Table of energy above the bulk, mean nearest-neighbour distance and layer spacing for sheets that contain tin

All entries in the table come from vdW-DF-cx calculations in SIESTA 5.4.2 and give the energy above the bulk, mean nearest-neighbour distance and layer spacing of 9 sheets that contain tin.

```
crystal        form  energy above the bulk (J/m²)  mean nearest-neighbour distance (Å)  layer spacing (Å)
TiSnS4     2 layers                         0.436                               2.4756             5.6953
VSnS4      2 layers                         0.425                               2.3944             5.5228
SnBiSbTe4  2 layers                         0.400                               3.0998            13.9174
PtSnS4     2 layers                         0.386                               2.4440             5.3286
SnTeS      4 layers                         0.425                               2.7716             6.2260
SnO        3 layers                         0.562                               2.2639             4.7926
GeSnSe4    2 layers                         0.314                               2.6502             6.0698
PtSnSe3S   2 layers                         0.411                               2.5220             5.5738
HfSnS4     2 layers                         0.385                               2.5632             5.8026
```

Crystals with a larger layer spacing tend to have a larger mean nearest-neighbour distance as well. Compared with PtSnSe3S, TiSnS4 has a larger layer spacing (5.6953 Å versus 5.5738 Å) and yet a smaller mean nearest-neighbour distance (2.4756 Å versus 2.5220 Å). Grouping the crystals by whether they contain sulfur gives a mean layer spacing of 5.6915 Å for the 6 that do and 8.2599 Å for the others. SnBiSbTe4 has the largest layer spacing (13.9174 Å) and SnO the smallest layer spacing (4.7926 Å).